**Computed values for crystals of space group C2 that contain oxygen: formation energy and band gap**

Using GPAW 26.7.0 with r2SCAN, the formation energy and band gap were calculated for 10 crystals of space group C2 that contain oxygen, and the results are gathered in the table. Note on the columns: the mean atomic mass is derived from the formula, not from the calculations.

| crystal | formation energy (eV/atom) | mean atomic mass (u) | band gap (eV) |
|---|---|---|---|
| Si2GeO6 | -2.5206 | 25.0 | 5.48 |
| YScSi2O7 | -3.4392 | 27.5 | 5.32 |
| Si2SnO6 | -2.4437 | 30.1 | 4.20 |
| MgZn2CdO4 | -1.7782 | 41.4 | 1.35 |
| Na2TaNbO6 | -2.7627 | 41.6 | 4.37 |
| In3Cu5O4 | -0.4896 | 60.5 | 0.00 |
| V2Pb3O8 | -2.0537 | 65.5 | 3.13 |
| Nb2Pb3O8 | -2.1558 | 72.0 | 3.45 |
| Ta2Pb3O8 | -2.1829 | 85.5 | 3.45 |
| ZrHf5O2 | -1.4802 | 127.0 | 0.00 |

Of all entries, In3Cu5O4 shows the highest formation energy, -0.4896 eV/atom, and YScSi2O7 the lowest, -3.4392 eV/atom. There is a general trend for the band gap to be smaller where the formation energy is higher. Si2GeO6 does not fit this tendency: its formation energy is higher than that of YScSi2O7 (-2.5206 eV/atom against -3.4392 eV/atom), yet its band gap is larger (5.48 eV against 5.32 eV). For the series V2Pb3O8 -2.0537 eV/atom, Nb2Pb3O8 -2.1558 eV/atom, Ta2Pb3O8 -2.1829 eV/atom, where only one element changes down a group, the formation energy goes down at every step. Taken as a group, the 3 crystals that contain silicon show a mean formation energy of -2.8012 eV/atom. For the remaining crystals the mean is -1.8433 eV/atom.